Calculated distance to the site's neighbours, density of states near the Fermi level and maximum atomic spin moment of point defects in crystals that contain cobalt

Using PBEsol in VASP 6.6.1, we obtained the distance to the site's neighbours, density of states near the Fermi level and maximum atomic spin moment of 19 point defects in crystals that contain cobalt. The table shows them.

| crystal | crystal structure | defect | mean distance to neighbours (Å) | DOS within 0.4 eV of the Fermi level (states/eV per atom) | max. spin moment of an atom (μB) |
|---|---|---|---|---|---|
| YCo5 | P6/mmm | 10% Ni | 2.3953 | 1.44 | 1.448 |
| CoSi | CsCl type | 6.25% Pt | 2.5053 | 0.72 | 0.459 |
| MnFeCo3Ni3 | P4mm | 16.7% Ir | 2.5131 | 1.15 | 2.668 |
| MnCoP | Pnma | 25% B | 2.2298 | 0.69 | 2.624 |
| CoNiCu2 | I-4m2 | 12.5% Fe | 2.4940 | 1.07 | 2.753 |
| Al2CoIr | P4/mmm | 12.5% Ga | 2.6968 | 0.32 | 0.282 |
| Co7Ir3 | P3m1 | 4.76% Ni | 2.5536 | 1.13 | 1.663 |
| Ti3Co3SiGe2 | P-62m | 16.7% Ru | 2.6621 | 0.76 | 0.289 |
| Co | hcp | 2.78% Pt | 2.5047 | 0.97 | 1.619 |
| Fe2CoGe | F-43m | Si-doped, cell of 32 atoms | 2.4022 | 0.64 | 2.659 |
| ZrCoH3 | Cmcm | 25% Ni | 1.7262 | 0.41 | 0.421 |
| CoPtO2 | R-3m | 14.3% Cu | 1.9663 | 0.36 | 0.638 |
| Fe5Co4Ni | P4/mmm | 10% Cu | 2.4466 | 0.84 | 2.688 |
| Co3Ni4Pt | P4/mmm | 6.25% Cu | 2.5460 | 1.23 | 1.728 |
| CoCuPt | P3m1 | 11.1% Ag | 2.6714 | 0.98 | 1.753 |
| TiCo2Sn | Heusler | In-doped, cell of 32 atoms | 2.6161 | 0.56 | 0.974 |
| CoNi3PdPt3 | P-4m2 | 8.33% Cu | 2.6602 | 1.29 | 1.903 |
| Zn2Co3 | P3m1 | 5.56% Al | 2.5461 | 0.89 | 1.526 |
| SrCo2P2 | I4/mmm | 25% Sb | 2.4664 | 0.72 | 0.400 |

The largest distance to the site's neighbours in the table belongs to Al2CoIr with 12.5% Ga (2.6968 Å). The smallest distance to the site's neighbours belongs to ZrCoH3 with 25% Ni (1.7262 Å). The density of states near the Fermi level does not follow the distance to the site's neighbours in any clear way here. Ti3Co3SiGe2 with 16.7% Ru and CoNi3PdPt3 with 8.33% Cu have nearly the same distance to the site's neighbours, 2.6621 Å and 2.6602 Å. Their densities of states near the Fermi level differ clearly: 0.76 states/eV per atom and 1.29 states/eV per atom.